Calculated volume per atom, bulk modulus and shear modulus across crystals of space group Imm2

The volume per atom, bulk modulus and shear modulus of 7 crystals of space group Imm2 fill the table below. None of these numbers is measured. UPET computes them all with PET-OMAD-S.

\begin{tabular}{lrrr}
\hline
crystal & volume per atom (Å³) & bulk modulus (GPa) & shear modulus (GPa) \\
\hline
Al3PN2 & 13.078 & 142.4 & 83.24 \\
AlIn6BP6N2 & 20.145 & 84.7 & 39.00 \\
ZnCd2S3 & 22.747 & 64.5 & 21.71 \\
BaSrLi2P2 & 23.230 & 41.0 & 30.53 \\
Si4Ge3Sn3 & 24.821 & 62.1 & 32.37 \\
Hg3TeSeS & 29.458 & 48.4 & 11.42 \\
Al2InSb3 & 30.784 & 45.4 & 24.29 \\
\hline
\end{tabular}

Between Al3PN2, at 13.078 Å³, and Al2InSb3, at 30.784 Å³, lie the volumes per atom of all the other crystals. Sort the crystals by bulk modulus, and their volumes per atom mostly run the other way.

The trend does not hold for Hg3TeSeS and BaSrLi2P2. The bulk modulus of Hg3TeSeS (48.4 GPa) exceeds that of BaSrLi2P2 (41.0 GPa), while the volume per atom of Hg3TeSeS (29.458 Å³) is larger than the 23.230 Å³ of BaSrLi2P2. Split the table in two: 3 crystals contain phosphorus and average a volume per atom of 18.818 Å³, and the remaining ones average 26.953 Å³.